I run PET-OMAD-S calculations in UPET for 13 crystals of space group R3m, and the table shows the resulting bulk modulus and elastic constant C33.

\begin{tabular}{lrr}
\hline
crystal & bulk modulus (GPa) & C33 (GPa) \\
\hline
GaBN2 & 242 & 644 \\
TaNbVC2 & 230 & 392 \\
Zr2HfNb2N5 & 258 & 382 \\
AlBAs2 & 85 & 207 \\
InBSb2 & 56 & 131 \\
Ga2In3Sb4P & 46 & 93 \\
AuSbTeSe & 77 & 87 \\
Ca4In4Sb3As & 39 & 79 \\
MgSnTeSe & 47 & 66 \\
CdSnSb2 & 41 & 63 \\
MgHgTeSe & 41 & 57 \\
LiSiGe & 34 & 45 \\
Tl3SbSe3 & 23 & 31 \\
\hline
\end{tabular}

Of all the crystals here, GaBN2 comes out with the highest elastic constant C33 (644 GPa), while Tl3SbSe3 has the lowest (31 GPa). On the whole, the bulk modulus rises with the elastic constant C33: where the elastic constant C33 is higher, the bulk modulus tends to be higher too.

Ca4In4Sb3As and CdSnSb2 go against this: Ca4In4Sb3As has the higher elastic constant C33 (79 GPa against 63 GPa), yet its bulk modulus is lower, 39 GPa against 41 GPa. Of the crystals in the table, 3 contain boron. Their mean elastic constant C33 is 327 GPa, against 130 GPa for the others.